## A table of mean nearest-neighbour distance and density for crystals of space group Cm

We calculated the mean nearest-neighbour distance and density of 14 crystals of space group Cm with Stillinger-Weber, using LAMMPS 22 Jul 2025, and collected the results in the table. You can get the mean atomic mass from the formula alone, without any calculation of the crystal.

| crystal | mean nearest-neighbour distance (Å) | mean atomic mass (u) | density (g/cm³) |
|---|---|---|---|
| ZnCd4Te5 | 2.741 | 115 | 5.84 |
| ZnCd3Te4 | 2.730 | 114 | 5.83 |
| Hg7Te5Se2 | 2.715 | 157 | 8.15 |
| ZnCd3Se4 | 2.539 | 90 | 5.65 |
| Zn2Cd4Se5S | 2.494 | 84 | 5.47 |
| ZnCd4SeS4 | 2.467 | 72 | 4.94 |
| ZnCd2SeS2 | 2.443 | 72 | 4.99 |
| Zn2TeS | 2.442 | 73 | 4.97 |
| ZnCd3S4 | 2.442 | 66 | 4.69 |
| Zn2Cd2SeS3 | 2.428 | 66 | 4.81 |
| ZnCdHgS3 | 2.411 | 79 | 5.68 |
| Zn4Se3S | 2.407 | 66 | 4.99 |
| Zn3SeS2 | 2.372 | 57 | 4.47 |
| Zn4SeS3 | 2.367 | 55 | 4.37 |

Crystals with a larger mean nearest-neighbour distance mostly have a higher mean atomic mass as well. An exception is ZnCd4SeS4: its mean nearest-neighbour distance is larger than that of ZnCdHgS3 (2.467 Å against 2.411 Å), yet its mean atomic mass is lower (72 u against 79 u). A series in which one element moves down its group shows the mean nearest-neighbour distance increasing at every step: ZnCd3S4 2.442 Å, ZnCd3Se4 2.539 Å, ZnCd3Te4 2.730 Å.